I ran PBEsol calculations in VASP for 15 films with (001) faces that contain sulfur, and the table below gives the mean nearest-neighbour distance, surface energy and band gap that came out of them.

```
crystal      crystal structure    film  mean nearest-neighbour distance (Å)  surface energy (J/m²)  band gap (eV)
MgS(001)             rock salt  12.9 Å                                 2.55                  0.500          2.703
Na3PS4(001)              I-43m   6.9 Å                                 2.33                  0.303          2.675
ZnS(001)              P4_2/mnm  11.4 Å                                 2.26                  0.548          2.434
ZrS2(001)               P2_1/c   6.2 Å                                 2.42                  0.634          1.210
KHgS(001)                 C2/m  14.2 Å                                 2.82                  0.174          1.081
OsS2(001)                 Pa-3   5.6 Å                                 2.26                  1.601          0.599
PtSnS(001)               P2_13  12.2 Å                                 2.44                  1.100          0.000
CdS(001)             rock salt   8.1 Å                                 2.66                  0.400          0.000
NiS(001)             rock salt  11.6 Å                                 2.23                  0.532          0.000
SmS(001)             rock salt   5.7 Å                                 2.82                  0.646          0.000
EuS(001)             rock salt   8.6 Å                                 2.82                  0.595          0.000
NiS2(001)                 Pa-3  11.0 Å                                 2.15                  0.335          0.000
VS(001)                   Pnma   5.7 Å                                 2.29                  1.156          0.000
CuAsS(001)                Pnma   5.4 Å                                 2.16                  0.950          0.000
NiSbS(001)               P2_13   5.9 Å                                 2.32                  0.661          0.000
```

With a mean nearest-neighbour distance of 2.15 Å, NiS2(001) is almost level with CuAsS(001) at 2.16 Å, but the surface energy is 0.335 J/m² for NiS2(001) and 0.950 J/m² for CuAsS(001). I looked for a link between the mean nearest-neighbour distance and the surface energy, but within this table there is none that stands out.